### Crystals that contain nitrogen: volume per atom and elastic constant C11

VASP calculations at the optPBE-vdW level were carried out for 6 crystals that contain nitrogen, and the resulting volume per atom and elastic constant C11 are tabulated below. Mean atomic masses are obtained from the formulas alone and were not calculated.

| crystal | structure | mean atomic mass (u) | volume per atom (Å³) | C11 (GPa) |
|---|---|---|---|---|
| TiN | rock salt | 30.94 | 9.7 | 566.10 |
| Zn2GaPN4 | I-4 | 35.94 | 11.0 | 265.01 |
| VN | rock salt | 32.47 | 8.8 | 614.83 |
| SiBPN4 | R3 | 17.99 | 12.0 | 438.13 |
| ZnAlSeN | R3m | 46.34 | 16.2 | 175.64 |
| CdGeN2 | R-3m | 53.26 | 17.0 | 85.67 |

- Crystals with a higher elastic constant C11 tend to have a smaller volume per atom.
- Against this trend, the volume per atom of SiBPN4 (12.0 Å³) is larger than that of Zn2GaPN4 (11.0 Å³), even though the elastic constant C11 of SiBPN4 (438.13 GPa) is higher than that of Zn2GaPN4 (265.01 GPa).
- Among the crystals listed, VN has the highest elastic constant C11, at 614.83 GPa, and CdGeN2 the lowest, at 85.67 GPa.